Calculations with r2SCAN in VASP gave the density, longitudinal speed of sound and shear modulus of 10 elemental crystals, which the table reports.

```
crystal,structure,density (g/cm³),longitudinal speed of sound (km/s),shear modulus (GPa)
Hf,hcp,13.330,3.86,64.09
Rh,hcp,12.373,5.89,110.50
Si,Ia-3,2.545,8.79,77.46
Zr,P6/mmm,6.547,5.04,51.23
La,fcc,6.269,2.41,10.34
Al,hcp,2.809,6.79,30.48
Pb,diamond,8.207,2.28,9.66
Ag,hcp,10.309,3.79,31.01
Si,diamond,2.318,9.06,69.36
Pb,hcp,11.125,2.31,11.15
```

- As a tendency, the crystals with the higher shear moduli also have the higher longitudinal speeds of sound.
- Compared with Al, Hf has a higher shear modulus (64.09 GPa against 30.48 GPa) but a longitudinal speed of sound that is lower (3.86 km/s against 6.79 km/s). This pair runs against the tendency.
- In the table, the longitudinal speed of sound of Si (diamond) (9.06 km/s) is the highest, and that of Pb (diamond) (2.28 km/s) the lowest.